## Density and volume per atom of crystals of space group I4/mmm

For 9 crystals of space group I4/mmm, the table reports density and volume per atom as obtained from calculations with RPBE. These calculations were carried out in GPAW 26.7.0. The column of mean atomic masses is derived from the formulas, not from the calculations.

| crystal | mean atomic mass (u) | density (g/cm³) | volume per atom (Å³) |
|---|---|---|---|
| Fe | 55.8 | 8.2 | 11.32 |
| Ta2NbC3 | 81.8 | 11.9 | 11.38 |
| ZrTa2C3 | 81.5 | 11.4 | 11.90 |
| LaFe2Si2 | 61.4 | 6.1 | 16.77 |
| LaPd2Si2 | 81.6 | 7.1 | 18.95 |
| Ta2O5 | 63.1 | 5.4 | 19.58 |
| LaAl4 | 49.4 | 3.8 | 21.84 |
| BaCr2As2 | 78.2 | 5.7 | 22.88 |
| BaMo2As2 | 95.8 | 6.9 | 23.07 |

In most cases, a higher density goes with a smaller volume per atom. The trend does not hold for BaMo2As2 relative to Ta2O5. The density is higher for BaMo2As2 (6.9 g/cm³) than for Ta2O5 (5.4 g/cm³). The volume per atom of BaMo2As2 (23.07 Å³) is nonetheless larger than that of Ta2O5 (19.58 Å³). BaMo2As2 is denser than Ta2O5 despite its larger volume per atom. The explanation lies entirely in atomic mass. The mean is 95.8 u for BaMo2As2 and 63.1 u for Ta2O5.